# Calculated longitudinal speed of sound and volume per atom for crystals that contain zirconium

This table covers 15 crystals that contain zirconium. Their longitudinal speed of sound and volume per atom were calculated in SevenNet at the SevenNet-l3i5 level.

```
crystal     structure  longitudinal speed of sound (km/s)  volume per atom (Å³)
Zr3NbN4         Pm-3m                                 7.4                11.955
Sc2ZrSiO7          Cm                                 6.8                13.519
ZrHfTiN3         Imm2                                 6.9                11.263
Zr2S3O         Pmc2_1                                 6.0                16.101
Sr4ZrHfO8        P2/m                                 5.6                15.290
ZrSi             Cmcm                                 6.0                17.841
ZrVN2           P-3m1                                 8.2                10.823
ZrTiSi3Ge          C2                                 6.1                15.787
ZrHfSiGeO8      I-4m2                                 7.3                11.590
SrCaZr2O6        Imm2                                 7.1                13.962
Zr6NiGe2        P-62m                                 5.0                19.931
ZrAlWC          P-3m1                                 4.6                15.453
Zr2HfTiN4          C2                                 7.2                11.566
ZrHfPb2O6      P4/mmm                                 5.4                14.633
Mg4ZrGeO8        C2/m                                 7.4                11.515
```

As the longitudinal speed of sound rises, the volume per atom mostly drops, though not in every case. Zr3NbN4 runs against this trend: its longitudinal speed of sound is higher than that of ZrHfTiN3 (7.4 km/s against 6.9 km/s), yet its volume per atom, at 11.955 Å³, is larger than the 11.263 Å³ of ZrHfTiN3.